Maximum gap near the Fermi level and maximum atomic spin moment in a set of point defects in crystals that contain oxygen

Below are the maximum gap near the Fermi level and maximum atomic spin moment of 15 point defects in crystals that contain oxygen. They were calculated with LDA. The program was GPAW 26.7.0. The geometries come from an earlier relaxation with PBEsol, a separate method.

| crystal | crystal structure | defect | max. gap near the Fermi level (eV) | max. spin moment of an atom (μB) |
|---|---|---|---|---|
| TeSO6 | R-3 | Nb-doped, cell of 32 atoms | 1.331 | 0.041 |
| ZrO2 | P2_1/c | Zr vacancy, cell of 23 atoms | 3.215 | 0.459 |
| LiAlO2 | P4_12_12 | Sn-doped, cell of 32 atoms | 2.878 | 0.169 |
| ScAlBi2O6 | R3 | 25% Cd | 2.505 | 0.121 |
| Zr2N2O | Immm | 25% V, +3% biaxial strain in the (100) plane | 0.785 | 0.807 |
| Li8CeO6 | R-3 | Li vacancy (3-fold site), cell of 29 atoms | 2.383 | 0.072 |
| B2O3 | P3_121 | B interstitial, cell of 46 atoms | 1.845 | 0.104 |
| TiGeO3 | – | Al-doped, sheet, cell of 30 atoms | 1.751 | 0.121 |
| GeSn3O8 | Pmmm | N-doped, cell of 24 atoms | 0.552 | 0.294 |
| LiTaGeO5 | C2/c | Ta vacancy, cell of 31 atoms | 2.611 | 0.540 |
| HfSiO4 | F-43m | Bi-doped, cell of 24 atoms | 3.757 | 0.140 |
| ScNbGe2O8 | I-4 | Nb-on-Ge antisite (site 1 of 2), cell of 24 atoms | 2.828 | 0.333 |
| Si3GeO8 | P-4 | N-doped, cell of 24 atoms | 3.788 | 0.291 |
| GaInO3 | Cm | In vacancy (4-fold site), cell of 29 atoms | 1.215 | 0.462 |
| Ga2O3 | R-3c | Zn-doped, cell of 40 atoms | 2.507 | 0.106 |

Among these crystals, the maximum atomic spin moment is largest for Zr2N2O with 25% V (0.807 μB). It is smallest for Nb-doped TeSO6 (0.041 μB). The maximum gap near the Fermi level does not follow the maximum atomic spin moment in any clear way here. Compare N-doped GeSn3O8 with N-doped Si3GeO8. Their maximum atomic spin moment is close, at 0.294 μB and 0.291 μB. Their maximum gap near the Fermi level is clearly different, at 0.552 eV and 3.788 eV.